Computed maximum gap near the Fermi level, maximum shift of a host atom and defect formation energy for hydrogen interstitials

We worked through 9 hydrogen interstitials in VASP 6.6.1, computing the maximum gap near the Fermi level, maximum shift of a host atom and defect formation energy of each with PBEsol, and the results went into the table below.

```
crystal   crystal structure                            defect  max. gap near the Fermi level (eV)  max. shift of a host atom (Å)  defect formation energy (eV)
SiC                     R3m  H interstitial, cell of 41 atoms                                1.42                          0.131                         2.806
SiO2                     P1  H interstitial, cell of 25 atoms                                4.47                          0.006                         2.300
Rb2IBr               P4/mmm  H interstitial, cell of 33 atoms                                1.69                          0.082                         2.110
AlGaInN3               P3m1  H interstitial, cell of 25 atoms                                0.64                          0.162                         1.712
Rb2S                   Pnma  H interstitial, cell of 25 atoms                                1.86                          0.255                         1.559
Y2TaNbO8                 C2  H interstitial, cell of 25 atoms                                3.21                          0.298                         1.523
GeO2               P4_12_12  H interstitial, cell of 25 atoms                                2.99                          0.426                         1.228
TiSn3O8                Cmmm  H interstitial, cell of 25 atoms                                2.13                          0.334                         0.408
BaPbO3                 Imma  H interstitial, cell of 31 atoms                                0.23                          0.655                        −0.981
```

Knowing the maximum gap near the Fermi level of a crystal in this set told us little about its maximum shift of a host atom.

The defect energies were for neutral defects, with atoms exchanged with the pure elements.